### Computed effective electron mass and elastic constant C33 for a set of crystals of space group R3 that contain oxygen

The following table gives calculated values for the effective electron mass and elastic constant C33 of 8 crystals of space group R3 that contain oxygen. The calculations were carried out in VASP 6.6.1 with PBEsol.

```
crystal     electron mass (mₑ)  C33 (GPa)
NaLiGeTeO6                0.48       26.1
Y3AlO6                    0.53      178.7
Li7NbO6                   2.48      179.1
Na2NbBiO6                 0.51      181.5
Cd2GeSnO6                 0.16      195.1
LuAlIn2O6                 0.29      223.0
LuAlGa2O6                 0.31      271.7
Mg2TiSiO6                 2.10      293.4
```

Of the crystals in the table, Li7NbO6 has the largest effective electron mass, 2.48 mₑ, and Cd2GeSnO6 has the smallest, 0.16 mₑ. We find no clear connection between effective electron mass and elastic constant C33 among these crystals. The 3 crystals that contain aluminium have a mean effective electron mass of 0.38 mₑ, while the others have a mean of 1.15 mₑ.